**Results of a calculation of minimum direct gap and electron affinity for films with (0001) faces**

The table below lists the minimum direct gap and electron affinity of 14 films with (0001) faces, all of which were calculated with HSE06@PBE in GPAW. The structures used here were not relaxed in the present calculations but had previously been relaxed with PBEsol.

| crystal | crystal structure | film | minimum direct gap (eV) | electron affinity (eV) |
|---|---|---|---|---|
| C(0001) | P6_3/mmc | 8.3 Å, H-capped | 3.246 | 0.683 |
| Y2O3(0001) | R-3c | 12.4 Å | 3.804 | 0.961 |
| K3Sb(0001) | P6_3/mmc | 16.0 Å | 1.045 | 1.720 |
| Lu2O3(0001) | P-3m1 | 5.7 Å | 5.608 | 2.617 |
| CaMg2Bi2(0001) | P-3m1 | 7.6 Å | 1.311 | 2.859 |
| SiGe(0001) | R-3m | 6.4 Å, H-capped | 2.162 | 2.992 |
| Si(0001) | P6_3/mmc | 15.8 Å, H-capped | 1.937 | 3.582 |
| Ga2O3(0001) | R-3c | 6.7 Å | 4.943 | 3.629 |
| SiSn(0001) | P6_3/mmc | 20.7 Å, H-capped | 0.947 | 3.797 |
| SiO2(0001) | – | 13 Å, O at the surface | 5.782 | 4.041 |
| GaInO3(0001) | R-3 | 14.1 Å | 3.302 | 4.168 |
| Ga2Se3(0001) | P6_122 | 16.0 Å | 1.881 | 4.466 |
| In2O3(0001) | – | 10 Å, In at the surface | 2.812 | 4.915 |
| GeO2(0001) | P3_121 | 7.6 Å | 4.595 | 5.081 |

Across this table, the electron affinity and the minimum direct gap show no clear relation to each other. At the upper end of the minimum direct gap values stands SiO2(0001) with 5.782 eV, and at the lower end stands SiSn(0001) with 0.947 eV.